**Calculated estimated Vickers hardness, elastic constant C33 and Poisson's ratio for crystals of space group P3m1 that contain nitrogen**

The estimated Vickers hardness, elastic constant C33 and Poisson's ratio of 19 crystals of space group P3m1 that contain nitrogen, calculated at the PBE level with VASP, are listed in the table.

```
crystal,estimated Vickers hardness (GPa),C33 (GPa),Poisson's ratio
Ga3As2N,5.20,162.2,0.2961
B2PN,27.97,643.9,0.1641
Ga3AlN4,16.34,361.6,0.2461
GaBPN,17.64,415.9,0.1990
Al3AsN2,7.12,251.6,0.3180
AlIn3N4,9.08,255.9,0.3052
Al3P2N,7.30,226.2,0.2872
B4AsPN2,20.34,592.7,0.2198
Al2InN3,12.86,365.7,0.2771
GaInN2,10.46,284.2,0.2858
B3P2N,21.84,562.2,0.1961
Al2GaAs2N,4.76,181.6,0.3270
AlGaB2N4,19.56,637.9,0.2669
AlGa2N3,16.32,385.5,0.2483
Al2AsN,6.50,209.7,0.3064
Ga3InN4,12.67,322.1,0.2675
Al3AsPN,5.61,199.8,0.3178
Al3PN2,9.17,305.0,0.2901
GaAlN2,16.92,367.4,0.2462
```

In most cases, the Poisson's ratio is lower where the estimated Vickers hardness is higher. An exception is provided by Al3AsN2 and Ga3As2N: Al3AsN2 has the higher estimated Vickers hardness (7.12 GPa against 5.20 GPa), yet its Poisson's ratio is higher (0.3180 against 0.2961). Averaged over the 5 crystals that contain boron, the Poisson's ratio amounts to 0.2092. The average over the rest of the table is 0.2871. With 0.3270, the Poisson's ratio of Al2GaAs2N is the highest in the set. The lowest Poisson's ratio, 0.1641, is calculated for B2PN.